The table lists 9 crystals that contain germanium together with their band gaps, as calculated with HSE06@PBE in GPAW. All geometries come from an earlier relaxation with PBEsol. Unlike the other columns, the mean atomic mass comes straight from the formula rather than from the calculations.

```
crystal	band gap (eV)	mean atomic mass (u)
Si3GeSn2 (I-4m2)	0.81	65.7
Ca3Ga3Ge2SnH3 (R3)	0.89	49.7
Si3Ge (P3m1)	0.93	39.2
Si3Ge2C3 (Fmm2)	1.12	33.2
MgGeO3 (Cm)	2.00	29.0
MgGePN (P3m1)	2.15	35.5
GeSe2 (I-42d)	2.17	76.9
Y2Ge2O7 (Fd-3m)	5.11	39.6
Y2HfGeO7 (Cm)	6.07	49.2
```

Put side by side, the band gap and mean atomic mass values show no clear pattern. Averaged over the 3 crystals that contain oxygen, the band gap is 4.39 eV. The other crystals average 1.34 eV.